Table of transverse speed of sound and Young's modulus for crystals that contain niobium

Below are the transverse speed of sound and Young's modulus of 11 crystals that contain niobium. All values come from SevenNet-l3i5 calculations run in SevenNet.

| crystal | transverse speed of sound (km/s) | Young's modulus (GPa) |
|---|---|---|
| TaNbC2 (Pmmn) | 3.85 | 413.4 |
| SrNbO3 (cubic perovskite) | 3.54 | 183.8 |
| Nb7WCN5 (Amm2) | 3.20 | 246.0 |
| TaNbAsP (Cm) | 3.07 | 230.2 |
| NaNb2BiO6 (Fm-3m) | 2.90 | 146.0 |
| NbZn2 (cubic Laves) | 2.63 | 149.9 |
| LaLuNb2O8 (C2) | 2.55 | 115.0 |
| NbIr3 (Cu3Au type) | 2.43 | 289.6 |
| Nb6InPt (Pm-3) | 2.16 | 127.4 |
| NbCu3Se3S (R3m) | 1.76 | 40.9 |
| HfNb2 (cubic Laves) | 0.72 | 15.7 |

The highest Young's modulus in the table belongs to TaNbC2, at 413.4 GPa, and the lowest to HfNb2, at 15.7 GPa. Crystals with a higher transverse speed of sound mostly have a higher Young's modulus as well. SrNbO3 and NbIr3 go against this tendency. The transverse speed of sound of SrNbO3 is higher (3.54 km/s against 2.43 km/s), yet its Young's modulus is lower: 183.8 GPa against 289.6 GPa.